### Computed ionisation energy, minimum direct gap and electron affinity of films with (110) faces

This table lists ionisation energy, minimum direct gap and electron affinity for 17 films with (110) faces. All values were calculated with PBEsol in GPAW. The input structures had been relaxed with PBE.

```json
[
  {"crystal": "CaV2O6(110)", "crystal structure": "C2/m", "film": "10.4 Å", "ionisation energy (eV)": 7.3, "minimum direct gap (eV)": 2.402, "electron affinity (eV)": 4.88},
  {"crystal": "GaN(110)", "crystal structure": "zinc blende", "film": "9.6 Å", "ionisation energy (eV)": 5.9, "minimum direct gap (eV)": 1.590, "electron affinity (eV)": 4.35},
  {"crystal": "AgInTe2(110)", "crystal structure": "I-42d", "film": "9.3 Å", "ionisation energy (eV)": 5.2, "minimum direct gap (eV)": 0.950, "electron affinity (eV)": 4.26},
  {"crystal": "GeSn(110)", "crystal structure": "zinc blende", "film": "11.0 Å, H-capped", "ionisation energy (eV)": 4.5, "minimum direct gap (eV)": 0.298, "electron affinity (eV)": 4.16},
  {"crystal": "MgSe(110)", "crystal structure": "rock salt", "film": "7.8 Å", "ionisation energy (eV)": 5.3, "minimum direct gap (eV)": 1.186, "electron affinity (eV)": 4.09},
  {"crystal": "GaAs(110)", "crystal structure": "zinc blende", "film": "12.2 Å", "ionisation energy (eV)": 4.9, "minimum direct gap (eV)": 0.901, "electron affinity (eV)": 3.98},
  {"crystal": "LiCdAs(110)", "crystal structure": "half-Heusler", "film": "11.2 Å", "ionisation energy (eV)": 4.3, "minimum direct gap (eV)": 0.362, "electron affinity (eV)": 3.90},
  {"crystal": "ZnTe(110)", "crystal structure": "zinc blende", "film": "17.5 Å", "ionisation energy (eV)": 5.2, "minimum direct gap (eV)": 1.360, "electron affinity (eV)": 3.85},
  {"crystal": "AlSb(110)", "crystal structure": "zinc blende", "film": "4.4 Å", "ionisation energy (eV)": 5.2, "minimum direct gap (eV)": 1.538, "electron affinity (eV)": 3.78},
  {"crystal": "GaSb(110)", "crystal structure": "zinc blende", "film": "4.4 Å", "ionisation energy (eV)": 4.7, "minimum direct gap (eV)": 1.368, "electron affinity (eV)": 3.75},
  {"crystal": "In2SbP(110)", "crystal structure": "–", "film": "8 Å, Sb at the surface", "ionisation energy (eV)": 4.3, "minimum direct gap (eV)": 0.599, "electron affinity (eV)": 3.73},
  {"crystal": "SiSn(110)", "crystal structure": "zinc blende", "film": "10.7 Å, H-capped", "ionisation energy (eV)": 4.5, "minimum direct gap (eV)": 1.045, "electron affinity (eV)": 3.63},
  {"crystal": "YScInN3(110)", "crystal structure": "I4mm", "film": "4.7 Å", "ionisation energy (eV)": 3.7, "minimum direct gap (eV)": 0.486, "electron affinity (eV)": 3.21},
  {"crystal": "PbS(110)", "crystal structure": "rock salt", "film": "4.2 Å", "ionisation energy (eV)": 4.9, "minimum direct gap (eV)": 1.910, "electron affinity (eV)": 3.15},
  {"crystal": "MgO(110)", "crystal structure": "rock salt", "film": "7.5 Å", "ionisation energy (eV)": 4.7, "minimum direct gap (eV)": 1.834, "electron affinity (eV)": 2.89},
  {"crystal": "KCl(110)", "crystal structure": "CsCl type", "film": "8.1 Å", "ionisation energy (eV)": 5.5, "minimum direct gap (eV)": 4.127, "electron affinity (eV)": 1.42},
  {"crystal": "Li2BrCl(110)", "crystal structure": "P4/mmm", "film": "21.4 Å", "ionisation energy (eV)": 6.7, "minimum direct gap (eV)": 5.340, "electron affinity (eV)": 1.41}
]
```

The minimum direct gaps mostly follow the ionisation energies. A crystal with a higher ionisation energy usually has a larger minimum direct gap. MgSe(110) and MgO(110) are one exception to this. The ionisation energy of MgSe(110) is higher (5.3 eV against 4.7 eV). Its minimum direct gap is smaller (1.186 eV against 1.834 eV). For the 3 crystals that contain indium, the ionisation energy averages 4.4 eV. For all others it averages 5.3 eV. The ionisation energy ranges from 3.7 eV for YScInN3(110) to 7.3 eV for CaV2O6(110).